### Calculated density of states near the Fermi level and work function: films with (111) faces

Let me start with what is in the table: 16 films with (111) faces and their density of states near the Fermi level and work function, each value from a PySCF calculation with PBE. For the structures, we used ones already relaxed with PBEsol, a separate method from the one used here.

```
crystal         crystal structure                     film  DOS within 0.2 eV of the Fermi level (states/eV per atom)  work function (eV)
Pt(111)                       fcc                   15.9 Å                                                       1.87                5.69
Zr(111)                       fcc                   10.3 Å                                                       1.58                4.45
PtRu3(111)             Cu3Au type                    8.8 Å                                                       1.33                5.26
Ta(111)                       bcc                    7.6 Å                                                       1.18                3.86
Ir(111)                       fcc                    8.8 Å                                                       1.03                2.05
Nb2Mo9(111)                     –  10 Å, Nb at the surface                                                       1.00                3.61
Mo(111)                       bcc                    7.2 Å                                                       0.93                4.18
W(111)                        bcc                    7.3 Å                                                       0.87                4.22
CoSi2(111)                      –   9 Å, Si at the surface                                                       0.71                5.17
Li2InCd(111)                    –   8 Å, In at the surface                                                       0.43                4.16
Al3Rh(111)             Cu3Au type                    6.7 Å                                                       0.43                4.47
LiCd(111)                       –   8 Å, Cd at the surface                                                       0.41                3.96
Ag2Pt3Sn4(111)                  –  11 Å, Ag at the surface                                                       0.39                4.32
Al2In4Au3(111)                  –  11 Å, Al at the surface                                                       0.38                4.21
Cu(111)                         –   8 Å, Cu at the surface                                                       0.33                4.82
Ag(111)                       fcc                    9.4 Å                                                       0.29                4.46
```

Sorting these crystals by work function tells us nothing clear about their density of states near the Fermi level.